Calculated band gap, mean nearest-neighbour distance and density for crystals that contain magnesium

The band gap, mean nearest-neighbour distance and density given here for 8 crystals that contain magnesium are results of LDA calculations carried out with Quantum ESPRESSO 7.5.

| crystal | band gap (eV) | mean nearest-neighbour distance (Å) | density (g/cm³) |
|---|---|---|---|
| Mg3Al (P6_3/mmc) | 0.000 | 3.0055 | 2.093 |
| MgZrAl2O6 (P4/mmm) | 1.989 | 1.9365 | 4.749 |
| K2Mg2SbP (Imma) | 1.543 | 2.9147 | 2.894 |
| Mg3SeS2 (P-3m1) | 1.880 | 2.5973 | 3.366 |
| MgPd (CsCl type) | 0.000 | 2.6856 | 7.279 |
| MgSc (CsCl type) | 0.000 | 3.0410 | 2.656 |
| MgHfO3 (R3c) | 5.325 | 2.0186 | 7.573 |
| Mg2TeSe (P4/mmm) | 0.594 | 2.8143 | 4.722 |

Where the band gap is larger, the mean nearest-neighbour distance is usually smaller. K2Mg2SbP does not follow this tendency. Compared with MgPd, it has the larger band gap (1.543 eV against 0.000 eV), but the larger mean nearest-neighbour distance (2.9147 Å against 2.6856 Å).

Band gaps calculated with LDA are usually smaller than measured ones.